Table of formation energy and band gap for crystals that contain barium

Listed here are 11 crystals that contain barium with their formation energy and band gap, calculated at the PBEsol+D3(BJ) level using GPAW.

```
crystal,structure,formation energy (eV/atom),band gap (eV)
BaHg3,Cu3Au type,-0.39,0.0
BaCa2Sb2,P-3m1,-1.05,1.0
BaMg2Sb2,P-3m1,-0.77,0.7
CsBa2PCl2,P-6m2,-1.80,1.2
Ba2NaBrO6,Fm-3m,-1.60,0.8
BaSr2Hg3,P-3m1,-0.60,0.0
KBa2BrO6,Fm-3m,-1.55,1.5
Ba2LiBrO6,Fm-3m,-1.62,0.5
CsBa2PBr2,P-6m2,-1.73,1.1
BaN2,I4/mmm,-0.71,0.0
CsBa2PI2,P-6m2,-1.61,1.1
```

Where one crystal has a larger band gap than another, its formation energy is in most cases lower. BaCa2Sb2 does not fit this tendency: its band gap is larger than that of Ba2LiBrO6 (1.0 eV against 0.5 eV), yet its formation energy is higher (−1.05 eV/atom against −1.62 eV/atom). Averaged over the 3 crystals that contain phosphorus, the band gap is 1.1 eV. For the rest of the table, the mean is 0.6 eV.

As is usual for PBEsol+D3(BJ), the calculated band gaps are likely somewhat smaller than measured ones.